### Computed ionisation energy, band gap, surface energy relative to the bulk and H2 and electron affinity of films that contain silicon

For 6 films that contain silicon, the ionisation energy, band gap, surface energy relative to the bulk and H2 and electron affinity given here come from r2SCAN calculations run in GPAW 26.7.0.

```
crystal      crystal structure              film  ionisation energy (eV)  band gap (eV)  surface energy against bulk and H2 (J/m²)  electron affinity (eV)
Si3Sn(110)                C2/m   3.9 Å, H-capped                   5.947          3.257                                        0.3                    2.69
SiC(10-10)            wurtzite  13.3 Å, H-capped                   5.106          3.012                                        0.0                    2.09
SiGe4(100)                C2/m  11.5 Å, H-capped                   4.698          1.276                                        0.5                    3.42
SiGe5(010)                Imm2  12.1 Å, H-capped                   4.509          1.085                                        0.4                    3.42
SiGe2(100)                C2/m  17.8 Å, H-capped                   4.460          1.033                                        0.3                    3.43
SiGe(10-10)           wurtzite  13.5 Å, H-capped                   4.437          0.924                                        0.2                    3.51
```

The band gaps span 0.924 eV (SiGe(10-10)) to 3.257 eV (Si3Sn(110)). The order by ionisation energy and the order by band gap agree without exception.